### Computed lattice parameter c, Debye temperature, volume per atom and density of states near the Fermi level of crystals with the hcp structure

The table lists lattice parameter c, Debye temperature, volume per atom and density of states near the Fermi level for 6 crystals with the hcp structure. I calculated all values with PBE in GPAW.

| crystal | c (Å) | elastic Debye temperature (K) | volume per atom (Å³) | DOS within 0.2 eV of the Fermi level (states/eV per atom) |
|---|---|---|---|---|
| Cu | 4.21 | 342.0 | 12.098 | 0.33 |
| Pd | 4.64 | 235.2 | 15.386 | 2.42 |
| Ag | 4.78 | 213.7 | 17.863 | 0.29 |
| Au | 4.86 | 148.6 | 18.223 | 0.31 |
| Hf | 5.07 | 241.5 | 22.590 | 0.79 |
| Tl | 5.50 | 74.5 | 31.088 | 0.46 |

Of all entries, Cu has the highest Debye temperature (342.0 K) and Tl the lowest (74.5 K). Where the volume per atom is larger, the Debye temperature is mostly lower. One exception: Hf has a larger volume per atom than Ag, 22.590 Å³ against 17.863 Å³, but its Debye temperature is higher, 241.5 K against 213.7 K.